Computed net spin moment per atom and mean nearest-neighbour distance of films that contain cobalt

We calculated the net spin moment per atom and mean nearest-neighbour distance of 9 films that contain cobalt. The method was PBEsol, and the program was the unnamed code. The results are in the table.

```
crystal          crystal structure                    film  net moment per atom (μB)  mean nearest-neighbour distance (Å)
Fe4CoPt5(110)               P4/mmm                   3.8 Å                       1.7                                2.531
FeCoRu(010)                      –  8 Å, Ru at the surface                       1.4                                2.404
Co2Ni2Pt(11-20)                R3m                   3.9 Å                       1.1                                2.347
MnCo2Si(110)                     –  8 Å, Co at the surface                       1.1                                2.349
MnFeCoSi(110)                    –  8 Å, Fe at the surface                       1.0                                2.349
CoPt3(111)              Cu3Au type                   4.4 Å                       0.7                                2.605
CoCuAg(11-20)                 P3m1                   6.6 Å                       0.6                                2.442
CoRu(001)                     Cmcm                   9.8 Å                       0.5                                2.389
CoCu5Pt(010)                    Cm                   5.2 Å                       0.3                                2.396
```

The net spin moment per atom was largest for Fe4CoPt5(110) (1.7 μB) and smallest for CoCu5Pt(010) (0.3 μB). Net spin moment per atom and mean nearest-neighbour distance showed no clear relation in this table. The mean net spin moment per atom was 1.4 μB for the 3 crystals that contain iron. It was 0.7 μB for all other crystals.